None of the numbers below were measured. The density of states near the Fermi level and work function of these 10 films with (11-20) faces were calculated with LDA in PySCF. The atomic positions and cell shapes come from an earlier relaxation with PBEsol.

```
crystal	crystal structure	film	DOS within 0.2 eV of the Fermi level (states/eV per atom)	work function (eV)
HfSe(11-20)	–	9 Å, Se at the surface	0.612	3.873
AuPd(11-20)	–	8 Å, Pd at the surface	1.021	5.529
SiGe2Pb(11-20)	R3m	6.3 Å	0.544	4.740
Ta2MoB6(11-20)	–	9 Å, Mo at the surface	0.453	5.724
TaB2(11-20)	–	9 Å, Ta at the surface	0.272	5.194
PdS(11-20)	NiAs type	10.8 Å	0.509	5.346
TaSi2(11-20)	P6_222	8.7 Å	0.325	4.517
Ba2N(11-20)	R-3m	3.9 Å	0.345	1.647
Hf5Te2Se3(11-20)	–	9 Å, Te at the surface	0.610	3.982
Au3Pd2Pt(11-20)	–	8 Å, Pt at the surface	1.073	5.671
```

Whatever the work function, the density of states near the Fermi level seems to go its own way in this table. Au3Pd2Pt(11-20) has the highest density of states near the Fermi level in the table, at 1.073 states/eV per atom, and TaB2(11-20) the lowest, at 0.272 states/eV per atom. Averaged over the 3 crystals that contain palladium, the density of states near the Fermi level is 0.868 states/eV per atom. Averaged over all the others, it is 0.452 states/eV per atom.